The numbers in this table are calculated, not measured: volume per atom, band gap and formation energy for 12 crystals of space group Fm-3m that contain lead, from PBE runs in VASP. For the mean atomic mass, the formula is all we need, so it isn't a result of the calculations.

```json
[
  {"crystal": "FeRuPb2O6", "volume per atom (Å³)": 12.64, "band gap (eV)": 0.000, "mean atomic mass (u)": 66.7, "formation energy (eV/atom)": -1.052},
  {"crystal": "BaTi2PbO6", "volume per atom (Å³)": 12.81, "band gap (eV)": 1.822, "mean atomic mass (u)": 53.6, "formation energy (eV/atom)": -2.692},
  {"crystal": "LiPb2IO6", "volume per atom (Å³)": 13.19, "band gap (eV)": 2.311, "mean atomic mass (u)": 64.4, "formation energy (eV/atom)": -1.006},
  {"crystal": "AlPb2BiO6", "volume per atom (Å³)": 13.25, "band gap (eV)": 0.000, "mean atomic mass (u)": 74.6, "formation energy (eV/atom)": -1.392},
  {"crystal": "NbSnPb2O6", "volume per atom (Å³)": 14.10, "band gap (eV)": 0.000, "mean atomic mass (u)": 72.2, "formation energy (eV/atom)": -1.654},
  {"crystal": "HfSnPb2O6", "volume per atom (Å³)": 14.16, "band gap (eV)": 2.515, "mean atomic mass (u)": 80.8, "formation energy (eV/atom)": -1.975},
  {"crystal": "NaPb2IO6", "volume per atom (Å³)": 14.16, "band gap (eV)": 2.609, "mean atomic mass (u)": 66.0, "formation energy (eV/atom)": -0.951},
  {"crystal": "Ba2SnPbO6", "volume per atom (Å³)": 15.50, "band gap (eV)": 0.000, "mean atomic mass (u)": 69.7, "formation energy (eV/atom)": -1.915},
  {"crystal": "KPb2IO6", "volume per atom (Å³)": 15.93, "band gap (eV)": 2.199, "mean atomic mass (u)": 67.6, "formation energy (eV/atom)": -0.836},
  {"crystal": "RbPb2IO6", "volume per atom (Å³)": 16.97, "band gap (eV)": 1.913, "mean atomic mass (u)": 72.3, "formation energy (eV/atom)": -0.744},
  {"crystal": "Sr6SnPbO2", "volume per atom (Å³)": 28.04, "band gap (eV)": 0.000, "mean atomic mass (u)": 88.4, "formation energy (eV/atom)": -1.488},
  {"crystal": "ZnPb3", "volume per atom (Å³)": 28.73, "band gap (eV)": 0.000, "mean atomic mass (u)": 171.7, "formation energy (eV/atom)": 0.119}
]
```

The volume per atom runs from 12.64 Å³ for FeRuPb2O6 up to 28.73 Å³ for ZnPb3. Mean atomic mass and volume per atom tend to go up together here: where the mean atomic mass is higher, the volume per atom is mostly larger as well. Compare AlPb2BiO6 with KPb2IO6: mean atomic mass is 74.6 u and 67.6 u, volume per atom is 13.25 Å³ and 15.93 Å³. So AlPb2BiO6 has the higher mean atomic mass but the smaller volume per atom.

Keep in mind that these calculations say nothing about whether every crystal here can actually be made. Some exist only on paper.